Using PBE in Quantum ESPRESSO, we calculated the minimum direct gap and ionisation energy of 8 films with (010) faces that contain oxygen, and the results are listed below.

| crystal | crystal structure | film | minimum direct gap (eV) | ionisation energy (eV) |
|---|---|---|---|---|
| Ba2PdO3(010) | Immm | 4.1 Å | 0.9 | 3.0 |
| Mg2ZnO3(010) | C2/m | 4.5 Å | 1.0 | 4.9 |
| MgZn2CdO4(010) | Cm | 8.4 Å | 1.3 | 5.8 |
| MgTiCu2O4(010) | C2/m | 6.1 Å | 1.5 | 4.8 |
| VInO4(010) | P2/c | 11.5 Å | 1.7 | 6.9 |
| NbVO5(010) | Cm | 9.3 Å | 1.9 | 6.8 |
| ZrTiPb2O6(010) | Amm2 | 8.0 Å | 2.7 | 5.1 |
| SiGeO4(010) | Pc | 7.1 Å | 3.0 | 8.0 |

Of all entries, SiGeO4(010) has the largest minimum direct gap at 3.0 eV, and Ba2PdO3(010) has the smallest minimum direct gap at 0.9 eV. Crystals with a higher ionisation energy tend to have a larger minimum direct gap as well, though there are exceptions.

Exceptions exist. Take VInO4(010): its ionisation energy, 6.9 eV, is higher than that of ZrTiPb2O6(010), 5.1 eV. Yet its minimum direct gap, 1.7 eV, is smaller than that of ZrTiPb2O6(010), 2.7 eV. Splitting the table, the 3 entries that contain magnesium come out at a mean minimum direct gap of 1.3 eV, compared with 2.0 eV for the remainder.